**Barium-doped crystals that contain oxygen: density of states near the Fermi level, change in volume per atom and distance to the site's neighbours**

This page collects calculated density of states near the Fermi level, change in volume per atom and distance to the site's neighbours for 7 barium-doped crystals that contain oxygen. The calculations were carried out in VASP at the PBEsol level.

\begin{tabular}{lrrrrr}
\hline
crystal & crystal structure & defect & DOS within 0.4 eV of the Fermi level (states/eV per atom) & change in volume (\%) & mean distance to neighbours (Å) \\
\hline
CsOs2O6 & Fd-3m & Ba-doped, cell of 36 atoms & 0.561 & -1.273 & 2.945 \\
Sr2TiTaO6 & P4/mmm & Ba-doped, cell of 40 atoms & 0.200 & 0.704 & 2.847 \\
CsRbSb2O6 & Fm-3m & Ba-doped, cell of 40 atoms & 0.061 & 0.767 & 2.829 \\
Sr2TiNbO6 & I4/m & Ba-doped, cell of 30 atoms & 0.209 & 1.064 & 2.827 \\
CsO2 & I4/mmm & Ba-doped, cell of 24 atoms & 1.294 & -4.555 & 2.771 \\
SrNb3O6 & R3m & Ba-doped, cell of 70 atoms & 0.431 & 0.355 & 2.675 \\
SrYCoO4 & I4mm & Ba-doped, cell of 35 atoms & 0.285 & 1.259 & 2.674 \\
\hline
\end{tabular}

The change in volume per atom of Ba-doped SrYCoO4, 1.259 %, is the largest value in the table. At the other end, −4.555 % is obtained for Ba-doped CsO2. Change in volume per atom and density of states near the Fermi level tend to run in opposite directions: where the change in volume per atom is larger, the density of states near the Fermi level is mostly lower. This does not hold for every pair. Ba-doped SrYCoO4 has a larger change in volume per atom than Ba-doped Sr2TiTaO6 (1.259 % against 0.704 %), but a higher density of states near the Fermi level (0.285 states/eV per atom against 0.200 states/eV per atom).